Calculated gap between filled and empty levels and maximum shift of a host atom for nitrogen interstitials in crystals that contain nitrogen

Below are gap between filled and empty levels and maximum shift of a host atom of 12 nitrogen interstitials in crystals that contain nitrogen. All values come from PBEsol calculations in VASP 6.6.1.

```
crystal    crystal structure                                                                     defect  gap between filled and empty levels (eV)  max. shift of a host atom (Å)
Al2GaN3                P-3m1                                           N interstitial, cell of 25 atoms                                      0.00                           0.58
Sc3InN4                 Cmmm                                           N interstitial, cell of 33 atoms                                      0.00                           0.36
Sc4AlN5                 C2/m                                           N interstitial, cell of 31 atoms                                      0.00                           0.85
GaInN2                 P-4m2                                           N interstitial, cell of 33 atoms                                      0.00                           0.73
AlGaPN                  P3m1                                           N interstitial, cell of 37 atoms                                      0.00                           1.24
YSc4N5                  R-3m                                           N interstitial, cell of 31 atoms                                      0.00                           0.59
AlGa4InN6                 Cm                                           N interstitial, cell of 37 atoms                                      0.00                           0.74
Si3N4                  I-43d                                           N interstitial, cell of 29 atoms                                      0.11                           0.91
Y3Al2InN6               P31m                                           N interstitial, cell of 37 atoms                                      0.28                           0.93
GaAlN2                  C222  N interstitial, −1.5% biaxial strain in the (110) plane, cell of 33 atoms                                      0.28                           0.66
Hf3Ge3N8                  R3                                           N interstitial, cell of 29 atoms                                      0.31                           0.46
Na3BN2                P2_1/c                                           N interstitial, cell of 25 atoms                                      0.77                           0.40
```

The maximum shift of a host atom and the gap between filled and empty levels show no clear relation in this table.